## Volume per atom, elastic constant C13 and shear modulus results for crystals of space group P4_2/mnm

For 13 crystals of space group P4_2/mnm, the volume per atom, elastic constant C13 and shear modulus were calculated at the PBE level in the unnamed plane-wave code. The results are tabulated below.

| crystal | volume per atom (Å³) | C13 (GPa) | shear modulus (GPa) |
|---|---|---|---|
| AlW2 | 15.41 | 112.5 | 122 |
| V2Al | 13.98 | 101.3 | 82 |
| ZrO2 | 13.07 | 137.7 | 93 |
| In2MoO6 | 12.72 | 114.8 | 67 |
| SnO2 | 12.58 | 128.0 | 84 |
| NbO2 | 11.98 | 165.9 | 99 |
| Li2TiF6 | 11.20 | 23.6 | 27 |
| Li2MnF6 | 10.76 | 24.1 | 27 |
| Ga2MoO6 | 10.71 | 128.8 | 89 |
| TiO2 | 10.65 | 148.3 | 109 |
| Al2MoO6 | 9.86 | 126.2 | 123 |
| GeO2 | 9.75 | 151.6 | 123 |
| SiO2 | 8.05 | 177.2 | 199 |

In the series Al2MoO6 123 GPa, Ga2MoO6 89 GPa, In2MoO6 67 GPa, where one element moved down a group, the shear modulus fell at each step. In most cases, the crystals with the higher shear modulus also showed the higher elastic constant C13. Against the tendency, AlW2 shows a higher shear modulus than Ga2MoO6 (122 GPa vs. 89 GPa), while its elastic constant C13 is lower (112.5 GPa vs. 128.8 GPa). Comparing Al2MoO6 with NbO2 gave one more exception. For Al2MoO6, the shear modulus was higher (123 GPa as opposed to 99 GPa), whereas the elastic constant C13 was lower (126.2 GPa as opposed to 165.9 GPa).